We calculated the band gap, ionisation energy, electron affinity and surface energy of 8 films with (110) faces with AM05 in SIESTA 5.4.2. The table reports the results.

```
crystal       crystal structure    film  band gap (eV)  ionisation energy (eV)  electron affinity (eV)  surface energy (J/m²)
Ba2PtH6(110)               Cmce   5.4 Å          2.248                    3.49                     1.2                    0.5
RbNaHI(110)                P4mm   9.2 Å          3.382                    4.15                     0.8                    0.1
GaAs(110)           zinc blende  16.0 Å          0.936                    4.78                     3.8                    0.7
ZrNF(110)          half-Heusler   7.3 Å          3.207                    5.10                     1.9                    0.8
InN(110)            zinc blende  16.1 Å          0.342                    5.12                     4.8                    1.4
NaBr(110)             rock salt  12.6 Å          3.875                    5.75                     1.9                    0.3
HfO2(110)              I4_1/amd   5.7 Å          4.114                    6.62                     2.5                    1.5
MgF2(110)                rutile   9.8 Å          5.718                    8.40                     2.7                    0.7
```

As a rule, a larger electron affinity goes with a higher surface energy, though the rule need not hold for every pair. One exception is GaAs(110). Its electron affinity of 3.8 eV exceeds the 2.5 eV of HfO2(110), but its surface energy (0.7 J/m²) is lower than that of HfO2(110) (1.5 J/m²).